Point defects in crystals that contain ruthenium: calculated change in volume per atom and distance to the site's neighbours

Listed below are 6 point defects in crystals that contain ruthenium with their change in volume per atom and distance to the site's neighbours, all calculated with GFN1-xTB in tblite 0.8.0.

```
crystal,crystal structure,defect,change in volume (%),mean distance to neighbours (Å)
TiRu3O8,Cmmm,"Cl-doped, cell of 24 atoms",6.6,2.3485
RhRu9,P-6m2,2.78% Pd,0.4,2.7431
Ru2O3,C2/c,4.17% F,1.5,2.2855
Ru,hcp,"Mn-doped, cell of 36 atoms",-0.6,2.6987
IrRu3O8,Pmmm,6.25% N,0.1,1.9058
RuO2,rutile,12.5% Zr,1.0,2.0287
```

At 6.6 %, the change in volume per atom of Cl-doped TiRu3O8 is the largest listed. Mn-doped Ru sits at the other end with -0.6 %. Sorted by distance to the site's neighbours, the crystals fall in no recognizable order of change in volume per atom.